**Table of minimum direct gaps: crystals that contain zirconium**

We ran SCAN calculations in VASP 6.6.1 for 18 crystals that contain zirconium, and the table shows the resulting minimum direct gaps. Before these calculations, the crystal structures had been relaxed with PBE. Keep in mind that the mean atomic mass comes from the chemical formula, not from the calculations. Whether every crystal here can be made is beyond what these calculations show. Some exist only as computed structures.

```
crystal     structure  minimum direct gap (eV)  mean atomic mass (u)
Ca2ZrHfO6      P4/mmm                     4.06                  44.6
ZrHfTi2O8          Pm                     3.27                  41.1
ZrHfTi2Se8         Pm                     0.62                  83.1
PbZrO3           P4mm                     2.94                  69.3
ZrSi2O6          C222                     5.68                  27.0
Zr3TiO8          Amm2                     3.23                  37.5
ZrO2           Pca2_1                     4.46                  41.1
ZrPb2O6          C222                     1.77                  66.8
ZrC            P6_3mc                     0.94                  51.6
ZrO2         P4_2/mnm                     4.03                  41.1
ZrSiO4         Pmc2_1                     5.31                  30.6
ZrGeO4         I4_1/a                     4.42                  38.0
Zr3HfO8          R-3m                     4.14                  48.3
ZrSnPb2O6        I4mm                     2.96                  72.0
ZrO2           rutile                     4.03                  41.1
Zr2HfO6         P-3m1                     4.13                  50.8
ZrTiSn2O6        Amm2                     1.82                  47.3
ZrTiO4       P2_12_12                     3.08                  33.8
```

Of all entries, ZrHfTi2Se8 has the smallest minimum direct gap and ZrSi2O6 the largest, at 0.62 eV and 5.68 eV respectively. On the whole, mean atomic mass and minimum direct gap move in opposite directions here: a higher mean atomic mass usually comes with a smaller minimum direct gap. The trend does not hold for Zr3HfO8 and ZrTiO4. Zr3HfO8 has a higher mean atomic mass than ZrTiO4 (48.3 u and 33.8 u). Its minimum direct gap of 4.14 eV is still larger than the 3.08 eV of ZrTiO4.